### Computed effective hole mass and band gap for crystals that contain oxygen

Using TASK in VASP 6.6.1, effective hole mass and band gap were calculated for 8 crystals that contain oxygen, and the table gives the results. All structures come from an earlier relaxation with HSE06, a different method.

```
crystal                   hole mass (mₑ)  band gap (eV)
YAlO3 (cubic perovskite)            0.77            4.2
ZnAlNO (Pmc2_1)                     1.00            3.3
Ca2GeO4 (I4/mmm)                    1.36            5.0
LuGaO3 (R-3c)                       1.58            5.8
ScAuO2 (R-3m)                       0.45            2.8
AlCdNO (Pmc2_1)                     1.09            1.9
LiScO2 (R-3m)                       1.24            5.6
PbTiO3 (P4mm)                       0.63            2.9
```

Of the crystals in the table, LuGaO3 has the largest effective hole mass, 1.58 mₑ, and ScAuO2 the smallest effective hole mass, 0.45 mₑ. A tendency is clear: where the effective hole mass is larger, the band gap is mostly larger too. Against the trend, the band gap of AlCdNO (1.9 eV) is smaller than that of YAlO3 (4.2 eV), even though the effective hole mass of AlCdNO is larger, 1.09 mₑ against 0.77 mₑ.